## Calculated volume per atom, density and formation energy of crystals of space group Fmm2

For 20 crystals of space group Fmm2 we calculated the volume per atom, density and formation energy with PBEsol, using the unnamed code. The results are collected in the table below. The mean atomic mass is not a calculated quantity but follows directly from the chemical formula.

```
crystal,volume per atom (Å³),density (g/cm³),formation energy (eV/atom),mean atomic mass (u)
Nb4C3N,11.1,7.853,-0.507,52.7
TiZnCu2Se2S2,19.8,4.851,-0.661,57.8
Cs2PtH3F3,18.8,5.102,-1.343,57.9
Zr2HfSnSe2O6,15.3,6.619,-2.447,61.1
CdCu2SiSe2S2,20.2,5.028,-0.453,61.2
Al6Ag2AsP3Te4,25.1,4.360,-0.373,66.0
La3Lu3Ga2O10,13.8,8.271,-2.806,68.9
Cd3Br3ClF2,28.8,4.169,-1.264,72.3
CdCu2SnSe2S2,22.3,5.406,-0.388,72.5
CdAg2GeSe2S2,23.9,5.406,-0.298,77.9
Ba4Mg2In2Si3Ge,29.8,4.575,-0.388,82.0
Cs2InAgBr3Cl3,30.2,4.582,-1.368,83.5
Cs2PtBr3F3,28.4,4.923,-1.654,84.2
W3Si5Ge,13.6,10.361,-0.366,85.0
Na4Ag3AuTe2Se2,22.9,6.189,-0.516,85.5
Ag2HgGeSe2S2,24.1,6.130,-0.202,88.9
Cs2PtI3F3,32.5,5.098,-1.532,99.8
VPdPt,14.0,13.926,-0.458,117.5
Li2Cd2Pd3Pt9,14.8,16.181,-0.266,144.6
InAu12Sb3,18.6,15.870,-0.008,177.7
```

Of the crystals considered, Cs2PtI3F3 has the largest volume per atom, at 32.5 Å³, whereas Nb4C3N, at 11.1 Å³, has the smallest. The volume per atom broadly decreases as the density increases across the table. The comparison of Ag2HgGeSe2S2 with TiZnCu2Se2S2 runs counter to this trend. Although Ag2HgGeSe2S2 has the higher density of the two (6.130 g/cm³ against 4.851 g/cm³), its volume per atom is larger (24.1 Å³ against 19.8 Å³). Although Ag2HgGeSe2S2 has the larger volume per atom, it is the denser of the two because its atoms are heavier on average, 88.9 u against 57.8 u for TiZnCu2Se2S2. The same holds for Cs2PtI3F3 relative to Al6Ag2AsP3Te4. Although the density of Cs2PtI3F3 (5.098 g/cm³) is higher than that of Al6Ag2AsP3Te4 (4.360 g/cm³), the volume per atom of Cs2PtI3F3 (32.5 Å³) is larger than that of Al6Ag2AsP3Te4 (25.1 Å³). Its larger volume per atom notwithstanding, Cs2PtI3F3 is denser than Al6Ag2AsP3Te4. This follows from the heavier average atom in Cs2PtI3F3: 99.8 u, against 66.0 u.